Below are effective hole mass and band gap for 8 crystals that contain tellurium. The values come from PW91 calculations run in FLEUR. Before these calculations, all structures had been relaxed with PBE. The formula alone gives the mean atomic mass. It is not an output of the calculations.

| crystal | structure | mean atomic mass (u) | hole mass (mₑ) | band gap (eV) |
|---|---|---|---|---|
| SrLi4Te2Br2 | P4/mmm | 59 | 1.280 | 2.3 |
| ZnBe3TeSe2S | Cm | 51 | 0.357 | 1.8 |
| ScBiTeO2 | I4mm | 83 | 0.308 | 0.6 |
| MgPbTeSe | R3m | 110 | 0.274 | 0.6 |
| Cd2TeS | P-4m2 | 96 | 0.150 | 0.4 |
| Cd4TeS3 | Pmm2 | 84 | 0.518 | 0.3 |
| ZnPbTeSe | R3m | 120 | 0.578 | 0.3 |
| Cd4TeSeS2 | Pm | 90 | 0.500 | 0.3 |

Across these crystals, effective hole mass does not follow mean atomic mass in any clear way. Of all entries, SrLi4Te2Br2 shows the largest effective hole mass (1.280 mₑ) and Cd2TeS the smallest (0.150 mₑ).